# Band gaps for a set of crystals that contain oxygen: calculated values

The table below lists the band gaps of 6 crystals that contain oxygen, calculated with PBE in SIESTA 5.4.2. The crystal structures used in these calculations had previously been relaxed with PBEsol. Unlike the other columns, the mean atomic mass is derived from the formula alone and was not calculated.

```
crystal	structure	band gap (eV)	mean atomic mass (u)
Ba2MnIn2O6	I4/mmm	0.0	59.57
InCuO	Cmme	0.0	64.79
WSiO4	I4_1md	0.3	45.99
Ga3FeO6	R3	0.8	36.10
LiTaNbAgO6	R3	2.1	48.47
LiNbZnO4	P4_122	2.9	32.75
```

Crystals with a higher mean atomic mass tend to have a smaller band gap, although the relation is not strict. The tendency does not hold for LiTaNbAgO6 and WSiO4: with 48.47 u the mean atomic mass of LiTaNbAgO6 is higher than the 45.99 u of WSiO4, while the band gap of LiTaNbAgO6, 2.1 eV, is larger than that of WSiO4, 0.3 eV.